## Point defects in crystals that contain scandium: gap between filled and empty levels and maximum atomic spin moment

This table collects the calculated gap between filled and empty levels and maximum atomic spin moment of 13 point defects in crystals that contain scandium. All values come from PBEsol calculations carried out in SIESTA. The structures used had previously been relaxed with r2SCAN.

| crystal | crystal structure | defect | gap between filled and empty levels (eV) | max. spin moment of an atom (μB) |
|---|---|---|---|---|
| Sc3Al3WO12 | R3 | Al vacancy, cell of 37 atoms | 0.816 | 0.671 |
| ScGaN2 | P3m1 | N interstitial, cell of 37 atoms | 0.352 | 0.539 |
| Sc2GaInO6 | R3 | In vacancy, cell of 39 atoms | 0.284 | 0.537 |
| ScAlInN3 | P3m1 | N interstitial, cell of 49 atoms | 0.267 | 0.510 |
| ScInN2 | Cm | N interstitial, cell of 37 atoms | 0.262 | 0.372 |
| ScZnInO4 | R3m | Zn vacancy, cell of 27 atoms | 0.183 | 0.548 |
| ScBiO3 | R3c | Pb-doped, cell of 30 atoms | 0.057 | 0.217 |
| MgScGaO4 | R3m | Au-doped, cell of 28 atoms | 0.038 | 0.431 |
| YScN2 | P4/mmm | N interstitial, cell of 33 atoms | 0.000 | 0.187 |
| ScInSi2O7 | C2 | Cd-doped, cell of 44 atoms | 0.000 | 0.143 |
| YSc2InN4 | Pmmm | N interstitial, cell of 33 atoms | 0.000 | 0.357 |
| ScTaO4 | P2/c | Ca-doped, cell of 24 atoms | 0.000 | 0.145 |
| LuScAl2O6 | P-3m1 | Cl-doped, cell of 30 atoms | 0.000 | 0.232 |

The maximum atomic spin moments and gaps between filled and empty levels broadly rise together: crystals with a larger maximum atomic spin moment mostly show a larger gap between filled and empty levels. The tendency does not hold for the Zn vacancy in ScZnInO4 and the In vacancy in Sc2GaInO6. Here the crystal with the larger maximum atomic spin moment, the Zn vacancy in ScZnInO4 (0.548 μB against 0.537 μB), has the smaller gap between filled and empty levels (0.183 eV against 0.284 eV). Another exception is found for the N interstitial in YSc2InN4 and Pb-doped ScBiO3. Of the two, the N interstitial in YSc2InN4 has the larger maximum atomic spin moment, at 0.357 μB against 0.217 μB, but its gap between filled and empty levels (0.000 eV) is smaller than that of Pb-doped ScBiO3 (0.057 eV). Of the crystals listed, the Al vacancy in Sc3Al3WO12 has the largest maximum atomic spin moment (0.671 μB) and Cd-doped ScInSi2O7 the smallest maximum atomic spin moment (0.143 μB). The mean maximum atomic spin moment is 0.502 μB for the 3 crystals that contain gallium and 0.338 μB for the remainder.